### Calculated volumes per atom of crystals of space group P3m1

For 14 crystals of space group P3m1, the volumes per atom were computed with MS2 using GPAW, and the results are collected in the following table. The mean atomic mass listed for each crystal is fixed by its formula rather than computed.

| crystal | volume per atom (Å³) | mean atomic mass (u) |
|---|---|---|
| GaAlN2 | 11.15 | 31.2 |
| Ti2TaCu3 | 14.54 | 77.9 |
| Al2GaP2N | 17.01 | 33.3 |
| SrGaGeH | 19.13 | 57.7 |
| Si5Ge | 20.51 | 35.5 |
| BaGaGeH | 21.12 | 70.2 |
| Al2GaAsP2 | 21.31 | 43.4 |
| AlGeP | 21.37 | 43.5 |
| Al2AsP | 21.71 | 40.0 |
| SiGe2Sn | 24.71 | 73.0 |
| Ga3SbAs2 | 24.82 | 80.1 |
| In2AsP | 26.85 | 83.9 |
| Pb3TeSeS | 29.26 | 143.4 |
| Cd2TeSe | 31.30 | 107.8 |

Of the crystals listed, Cd2TeSe has the largest volume per atom, 31.30 Å³, and GaAlN2 has the smallest volume per atom, 11.15 Å³. A broad positive relation between volume per atom and mean atomic mass is observed: a larger volume per atom mostly goes with a higher mean atomic mass. This does not hold for Al2AsP compared with Ti2TaCu3. With a larger volume per atom, 21.71 Å³ versus 14.54 Å³, Al2AsP nonetheless has a lower mean atomic mass, 40.0 u versus 77.9 u. For the subset of 5 crystals that contain aluminium, the average volume per atom amounts to 18.51 Å³, whereas the other crystals average 23.58 Å³.